The table lists 9 crystals of space group P6_3/mmc. For each, it gives the formation energy, density and density of states near the Fermi level. All values were calculated with PBE in GPAW 26.7.0.

```
crystal	formation energy (eV/atom)	density (g/cm³)	DOS within 0.2 eV of the Fermi level (states/eV per atom)
Pt2Ge	-0.22	16.0	0.531
Pd2Ge	-0.39	10.3	0.559
BeInAs	0.01	5.2	0.233
TiAs	-0.92	5.8	0.469
Ti2GeC	-0.85	5.6	0.411
Ni2Ge	-0.27	8.8	0.633
MnGaPt	-0.43	11.7	0.622
In2Bi	0.00	8.2	0.426
CrHI	0.04	4.2	0.262
```

Among these crystals, Ni2Ge has the highest density of states near the Fermi level. BeInAs has the lowest one. A higher density of states near the Fermi level mostly goes with a higher density. The link is not strict. An exception is Ni2Ge compared with Pt2Ge. Its density of states near the Fermi level is higher: 0.633 states/eV per atom versus 0.531 states/eV per atom. Its density is lower: 8.8 g/cm³ versus 16.0 g/cm³. Split the table into two groups. The 4 crystals that contain germanium have a mean density of states near the Fermi level of 0.533 states/eV per atom. The rest average 0.402 states/eV per atom.